The table lists the defect formation energy and outward shift of the neighbours of 10 point defects in crystals that contain palladium, calculated with PBEsol in VASP 6.6.1.

```
crystal  crystal structure                                                                         defect  defect formation energy (eV)  mean outward shift of neighbours (Å)
PdPt                P4/mmm          Pd vacancy, −0.5% biaxial strain in the (001) plane, cell of 31 atoms                           1.2                                -0.055
AuPd                  R-3m  Pd-on-Au antisite, −0.5% biaxial strain in the (0001) plane, cell of 32 atoms                           0.0                                -0.016
InPd2Sb             P4/mmm                                                   Sb vacancy, cell of 31 atoms                           0.7                                 0.035
Cs2PdI6              Fm-3m                                                   Cs vacancy, cell of 35 atoms                           4.1                                -0.018
PdSeS               P2_1/c                                                    S vacancy, cell of 23 atoms                           2.2                                -0.005
Ag2AuPd               Pmm2                     Ag vacancy (next to 6 Ag, 4 Au and 2 Pd), cell of 31 atoms                           0.9                                -0.038
PdPtTeS               Pmm2                                            Pd-on-Pt antisite, cell of 32 atoms                           0.0                                 0.005
CaPdPb               P-62m                    Ca-on-Pd antisite (next to 6 Ca and 3 Pb), cell of 27 atoms                           1.8                                 0.180
ScPd3           Cu3Au type                                                   Pd vacancy, cell of 31 atoms                           2.0                                -0.033
PdSe             NiAs type                                            Se-on-Pd antisite, cell of 36 atoms                           0.9                                 0.064
```

No clear relation between the outward shift of the neighbours and the defect formation energy was found in this table.